The following table contains the electron affinity and minimum direct gap of 16 single layers. All values are calculated, using rev-vdW-DF2 in VASP 6.6.1.

```
crystal     electron affinity (eV)  minimum direct gap (eV)
SnSO4                          4.0                     4.41
SnF4                           6.9                     4.07
ScAlCl6                        4.3                     3.80
SnO2                           6.0                     3.15
Al2InTlBr8                     3.9                     2.36
V2PbO6                         5.5                     2.22
V2Sn3O8                        3.6                     2.19
Pt2SnS6                        4.9                     1.79
PdS2                           4.5                     1.65
GaSBr                          5.1                     1.52
WMo2Se6                        3.9                     1.52
Si3H                           3.9                     1.43
PtSnP2Se6                      4.6                     0.98
FeTe2C2N2                      3.7                     0.97
Ge2Sb2Se5                      4.9                     0.72
NiPtO4                         7.0                     0.55
```

The minimum direct gap ranges from 0.55 eV for NiPtO4 to 4.41 eV for SnSO4. The minimum direct gap and the electron affinity do not appear to be related in any clear way here.